The calculations used PBE in VASP and cover 8 crystals of space group P4mm. For each, the table gives the mean nearest-neighbour distance and net spin moment per atom. Calculations of this kind do not show whether all of these crystals can be made. Some of them exist only on paper.

| crystal | mean nearest-neighbour distance (Å) | net moment per atom (μB) |
|---|---|---|
| Co2Cu2SbAs | 2.48 | 0.082 |
| NiBiSO2 | 2.10 | 0.090 |
| BiFeO3 | 2.00 | 0.996 |
| Mn2Fe3Ni4Pd | 2.53 | 1.840 |
| Mn3Co3Ni4 | 2.47 | 1.154 |
| Al3CoPtRh | 2.56 | 0.129 |
| Ni2PdPt | 2.54 | 0.472 |
| TiNbCoRu | 2.64 | 0.393 |

The largest mean nearest-neighbour distance in the table belongs to TiNbCoRu, at 2.64 Å, and the smallest mean nearest-neighbour distance to BiFeO3, at 2.00 Å. No consistent trend connects the net spin moment per atom with the mean nearest-neighbour distance in this table.